Let's look at 20 crystals that contain nickel. We use GPAW with r2SCAN to calculate their density of states near the Fermi level and Fermi velocity, and the table sums them up. We take the crystal structures as relaxed beforehand with PBEsol, and compute everything here on top of them. We work out the mean atomic mass from the formula, so it isn't a result of the calculations.

| crystal | structure | DOS within 0.2 eV of the Fermi level (states/eV per atom) | mean Fermi velocity (×10⁵ m/s) | mean atomic mass (u) |
|---|---|---|---|---|
| LiZn2Ni | Heusler | 0.4 | 8.55 | 49 |
| NiSi | rock salt | 0.6 | 8.40 | 43 |
| NiSi2 | fluorite | 0.3 | 6.66 | 38 |
| NiAs | NiAs type | 0.5 | 5.96 | 67 |
| ScZn2Ni | Heusler | 0.4 | 5.45 | 59 |
| MnNi2Si | Heusler | 0.5 | 5.08 | 50 |
| MnCoNiGe | F-43m | 0.4 | 4.90 | 61 |
| Hf2NiRu | P4/mmm | 0.6 | 4.33 | 129 |
| BeNi | CsCl type | 0.5 | 4.29 | 34 |
| TaNiSi | half-Heusler | 0.7 | 4.04 | 89 |
| FeNi3 | Cu3Au type | 0.6 | 4.03 | 58 |
| CoNiSi2 | P4/mmm | 0.5 | 4.01 | 43 |
| FeNi | R-3m | 0.8 | 3.92 | 57 |
| HfGaNi2 | Heusler | 0.7 | 3.78 | 91 |
| AlNiRuW | F-43m | 0.7 | 3.17 | 93 |
| Hf2Ni | antifluorite | 1.4 | 2.64 | 139 |
| V2Ni | antifluorite | 1.7 | 2.50 | 54 |
| NiW2 | I4/mmm | 1.3 | 2.15 | 142 |
| Ni3Sn | Cu3Au type | 0.7 | 1.53 | 74 |
| VNiSi | half-Heusler | 1.1 | 1.52 | 46 |

If we compare any two crystals, the one with the higher Fermi velocity most often has the lower density of states near the Fermi level. One exception shows up with NiSi and MnCoNiGe: NiSi has the higher Fermi velocity (8.40 ×10⁵ m/s against 4.90 ×10⁵ m/s), and still its density of states near the Fermi level is higher, 0.6 states/eV per atom against 0.4 states/eV per atom. The Fermi velocity runs from 1.52 ×10⁵ m/s for VNiSi up to 8.55 ×10⁵ m/s for LiZn2Ni.